**Computed Poisson's ratio, elastic constant C44, Debye temperature and maximum zone-centre phonon frequency without LO shift of crystals that contain indium**

Here are the calculated Poisson's ratio, elastic constant C44, Debye temperature and maximum zone-centre phonon frequency without LO shift for 12 crystals that contain indium, obtained with PET-MAD-S 1.6 in UPET.

```
crystal      structure  Poisson's ratio  C44 (GPa)  elastic Debye temperature (K)  max. phonon at Γ, no LO shift (cm⁻¹)
InAuPtSn          P3m1             0.36      33.53                         180.90                                   168
InCuAg2Au          R3m             0.41      30.79                         157.52                                   190
GaIn5Sb6          P3m1             0.29      16.58                         198.14                                   205
InAs       zinc blende             0.31      32.46                         224.55                                   206
Nb6AlIn           Pm-3             0.35      42.11                         303.11                                   276
AlInBi2          P-4m2             0.28      28.42                         180.89                                   284
InP        zinc blende             0.30      41.07                         283.70                                   292
LiIn2Rh        Heusler             0.32      71.28                         281.34                                   340
Y2ScInN4         I-4m2             0.23     114.03                         596.78                                   465
NaInF4            R-3m             0.32      35.58                         354.09                                   490
Lu2InN3          P-3m1             0.24      88.51                         449.78                                   583
ScAlIn2N4        I-42m             0.31     100.35                         489.60                                   663
```

In most cases, the crystal with the higher Debye temperature also has the higher elastic constant C44. An exception is NaInF4: its Debye temperature is higher than that of LiIn2Rh (354.09 K against 281.34 K), yet its elastic constant C44 is lower (35.58 GPa against 71.28 GPa). The 3 crystals that contain nitrogen have a mean elastic constant C44 of 100.96 GPa. For the others the mean is 36.87 GPa. The elastic constant C44 ranges from 16.58 GPa for GaIn5Sb6 to 114.03 GPa for Y2ScInN4.